**Point defects in crystals that contain selenium: distance to the site's neighbours and density of states near the Fermi level**

For 11 point defects in crystals that contain selenium, the distance to the site's neighbours and density of states near the Fermi level were calculated with r2SCAN+D3(BJ), using VASP, and are given below.

| crystal | crystal structure | defect | mean distance to neighbours (Å) | DOS within 0.4 eV of the Fermi level (states/eV per atom) |
|---|---|---|---|---|
| ZrHfTa2Se8 | P2/m | 12.5% As | 2.61 | 0.302 |
| Pt3TeSe4S | Cm | I-doped, cell of 27 atoms | 2.78 | 0.277 |
| TaWSeS3 | P3m1 | 8.33% P | 2.44 | 0.325 |
| HfTiSe4 | P-3m1 | 6.25% Cl | 2.63 | 0.343 |
| WMoTe3Se | Pm | 8.33% Bi | 2.87 | 0.351 |
| ZrPt2Se6 | P-3m1 | As-doped, cell of 36 atoms | 2.51 | 0.184 |
| MoTeSe | Pm | 12.5% Sb | 2.75 | 0.356 |
| NbW2MoSe8 | P-6m2 | 12.5% Bi | 2.74 | 0.300 |
| NbMoSe4 | P-6m2 | 6.25% Cl | 2.57 | 0.265 |
| TiPtTe2Se2 | Pm | S-doped, cell of 24 atoms | 2.42 | 0.256 |
| NbSeS | Pm | 25% Bi | 2.80 | 0.407 |

Crystals with a higher density of states near the Fermi level mostly had a larger distance to the site's neighbours as well. TaWSeS3 with 8.33% P and I-doped Pt3TeSe4S went against this. With a density of states near the Fermi level of 0.325 states/eV per atom, TaWSeS3 with 8.33% P exceeded I-doped Pt3TeSe4S, at 0.277 states/eV per atom, yet the distance to the site's neighbours of TaWSeS3 with 8.33% P was 2.44 Å and thus smaller than the 2.78 Å of I-doped Pt3TeSe4S.

A mean distance to the site's neighbours of 2.73 Å was found for the 4 crystals that contain molybdenum, compared with 2.60 Å for the remaining ones. The distance to the site's neighbours ranged from 2.42 Å for S-doped TiPtTe2Se2 to 2.87 Å for WMoTe3Se with 8.33% Bi.